Table below has 18 single layers. Columns: minimum direct gap and electron affinity. All values calculated with HSE03 in VASP 6.6.1. Geometry came from an earlier relaxation with PBEsol, not with the method used here.

| crystal | minimum direct gap (eV) | electron affinity (eV) |
|---|---|---|
| PbCl2 | 4.48 | 4.019 |
| SnCl2 | 3.80 | 4.089 |
| Sc2Se3 | 2.74 | 4.638 |
| WS2 | 2.29 | 3.682 |
| PtSeS | 2.26 | 4.367 |
| MoS2 | 2.14 | 4.060 |
| Ga3P2N | 2.06 | 3.150 |
| ZrSeS | 1.86 | 5.071 |
| BaBi2Te4 | 1.80 | 4.463 |
| ZrHfP2ICl | 1.67 | 4.305 |
| Bi2Se3 | 1.66 | 4.938 |
| ZnTe | 1.65 | 3.813 |
| SnSe2 | 1.64 | 5.136 |
| GeSnPCl | 1.63 | 4.267 |
| MoTe2 | 1.52 | 3.574 |
| PbBi2Te4 | 1.50 | 4.304 |
| HfPtSe2S2 | 1.50 | 4.820 |
| Ga3As2N | 1.04 | 3.940 |

Electron affinity and minimum direct gap do not follow each other here in any clear way. For electron affinity, SnSe2 is at the top with 5.136 eV and Ga3P2N at the bottom with 3.150 eV. Of these crystals, 6 contain selenium. Their electron affinities average 4.828 eV, against 3.972 eV for the others.